Elastic constant C11, elastic constant C13 and mean nearest-neighbour distance for a set of crystals of space group P4mm

We calculated the elastic constant C11, elastic constant C13 and mean nearest-neighbour distance for 11 crystals of space group P4mm and collected the results in the table below. The method was PET-OMAD-S, and the program was UPET.

| crystal | C11 (GPa) | C13 (GPa) | mean nearest-neighbour distance (Å) |
|---|---|---|---|
| TiAlPt2 | 184 | 126.4 | 2.5676 |
| Hf3TiCN3 | 465 | 98.5 | 2.1708 |
| Sr2H2BrCl | 73 | 28.4 | 2.6712 |
| InCuSn | 70 | 52.4 | 2.8891 |
| Ti2ZnN2 | 196 | 51.4 | 1.9677 |
| TaVSi2As2 | 258 | 88.2 | 2.5479 |
| Ag2PbAsP | 71 | 41.7 | 2.6924 |
| BaHg2AsP | 69 | 27.4 | 2.7760 |
| SrCd2AsP | 88 | 28.9 | 2.7103 |
| Ti2CdN2 | 129 | 52.6 | 2.0393 |
| Al3PtRhIr | 307 | 176.3 | 2.5928 |

Looking down the elastic constant C11 column, we found the largest value for Hf3TiCN3 (465 GPa) and the smallest for BaHg2AsP (69 GPa). Next we compared the elastic constant C13 with the elastic constant C11. Crystals with a higher elastic constant C13 mostly had a higher elastic constant C11 as well, though not in every case. The trend breaks for InCuSn and SrCd2AsP. Although the elastic constant C13 of InCuSn is higher (52.4 GPa, compared with 28.9 GPa for SrCd2AsP), the elastic constant C11 of InCuSn is lower (70 GPa, compared with 88 GPa). The mean elastic constant C11 was 76 GPa for the 3 crystals that contain phosphorus and 210 GPa for all the others.